### Elemental crystals: bulk modulus and elastic constant C13

Below are bulk modulus and elastic constant C13 for 14 elemental crystals. The values were computed with PET-OMat-S, using UPET.

```
crystal,structure,bulk modulus (GPa),C13 (GPa)
Te,P3_221,24.11,20.5
Y,hcp,34.80,23.0
C,R-3,351.92,43.8
Be,hcp,120.20,18.9
Pa,I4/mmm,85.28,19.9
Al,P6_3/mmc,76.87,55.4
Au,P6_3/mmc,132.21,120.8
Hf,hcp,105.84,65.9
Fe,hcp,206.02,102.0
Al,hcp,75.88,53.0
Ru,hcp,294.63,157.9
Ta,P6/mmm,185.93,68.9
Bi,R-3m,27.62,15.8
Na,I4/mmm,7.94,7.4
```

Crystals with a higher bulk modulus mostly have a higher elastic constant C13 as well. C and Au depart from this. The bulk modulus of C is higher (351.92 GPa against 132.21 GPa), but its elastic constant C13 is lower (43.8 GPa against 120.8 GPa). The highest elastic constant C13 belongs to Ru, at 157.9 GPa. The lowest belongs to Na, at 7.4 GPa.